**Crystals of space group Pmma that contain ruthenium and their lattice parameter b, volume per atom and formation energy**

For 9 crystals of space group Pmma that contain ruthenium we calculated the lattice parameter b, volume per atom and formation energy with PBE in VASP, and the table collects those values. The mean atomic mass is set by the formula alone, and the calculations don't enter into it.

```
crystal      mean atomic mass (u)  b (Å)  volume per atom (Å³)  formation energy (eV/atom)
NbCr2Ru3B3                  59.17  2.961                  11.1                       -0.34
RuWO5                       52.13  3.762                  11.7                       -1.58
Nb3NiRu2C3                  63.95  2.956                  11.7                       -0.05
Ta2VRu3B3                   83.16  3.130                  11.8                       -0.55
Ta3Co2RuSi3                 94.00  3.644                  14.1                       -0.46
TiRu2W                     108.46  2.999                  14.8                       -0.28
TiNbRu2                     85.73  3.079                  15.3                       -0.48
TiTaRu2                    107.74  3.087                  15.3                       -0.53
HfRuSi2                     83.93  3.008                  15.7                       -0.52
```

If you sort by lattice parameter b, the formation energy mostly goes down, so a larger lattice parameter b tends to come with a lower formation energy. Not every crystal fits, though. Ta3Co2RuSi3 has a lattice parameter b of 3.644 Å against 3.087 Å for TiTaRu2, but its formation energy, at -0.46 eV/atom, is higher than the -0.53 eV/atom of TiTaRu2. The lattice parameter b spans from 2.956 Å for Nb3NiRu2C3 up to 3.762 Å for RuWO5. Take the 3 crystals that contain niobium. Their mean lattice parameter b is 2.999 Å. For the remaining crystals it's 3.272 Å.